# Data set: lattice parameter a and density of crystals of space group P-3m1

What follows is a table of lattice parameter a and density for 6 crystals of space group P-3m1, computed with CP2K at the revPBE+D3(BJ) level.

| crystal | a (Å) | density (g/cm³) |
|---|---|---|
| CuAuSn2 | 4.230 | 10.2 |
| CuAuSb2 | 4.271 | 10.1 |
| AlIn2N3 | 3.146 | 7.4 |
| CaGe2Sn2 | 4.749 | 5.6 |
| CaSi2Ge2 | 4.286 | 4.0 |
| CaAl2Ge2 | 4.125 | 3.9 |

The lattice parameter a is largest for CaGe2Sn2, with 4.749 Å, and smallest for AlIn2N3, with 3.146 Å. The lattice parameters a do not follow the densities in any clear way across this set. Splitting the table into the 3 crystals that contain calcium and all others gives mean lattice parameters a of 4.387 Å and 3.882 Å, respectively.